### Films with (111) faces: density of states near the Fermi level and net spin moment per atom

Here we compare 8 films with (111) faces. For each one the table gives the density of states near the Fermi level and net spin moment per atom. The values come from PBE calculations in SIESTA 5.4.2. All structures are first relaxed with PBEsol. Only then do we compute the values.

```
crystal        crystal structure   film  DOS within 0.2 eV of the Fermi level (states/eV per atom)  net moment per atom (μB)
Cs2IrCl6(111)              Fm-3m  5.8 Å                                                      0.789                     0.111
FeNi3(111)            Cu3Au type  8.1 Å                                                      0.795                     1.205
VPt3(111)             Cu3Au type  4.5 Å                                                      0.994                     0.109
Fe3Ge(111)            Cu3Au type  4.1 Å                                                      1.042                     1.766
GaFe3(111)            Cu3Au type  6.2 Å                                                      1.071                     1.835
Fe3Ni(111)            Cu3Au type  4.0 Å                                                      1.109                     2.188
Fe(111)                      bcc  8.9 Å                                                      1.132                     2.446
Fe3Pt(111)            Cu3Au type  4.2 Å                                                      1.161                     2.273
```

Crystals with a larger net spin moment per atom mostly have a higher density of states near the Fermi level as well. An exception is Cs2IrCl6(111) against VPt3(111): Cs2IrCl6(111) has the larger net spin moment per atom of the two (0.111 μB against 0.109 μB), yet its density of states near the Fermi level of 0.789 states/eV per atom is lower than that of VPt3(111) (0.994 states/eV per atom). The net spin moment per atom of Cs2IrCl6(111) is 0.111 μB. The net spin moment per atom of VPt3(111) is 0.109 μB, nearly the same. Yet the density of states near the Fermi level is 0.789 states/eV per atom for Cs2IrCl6(111) and 0.994 states/eV per atom for VPt3(111). At the top of the net spin moment per atom scale stands Fe(111), with 2.446 μB. At the bottom stands VPt3(111), with 0.109 μB.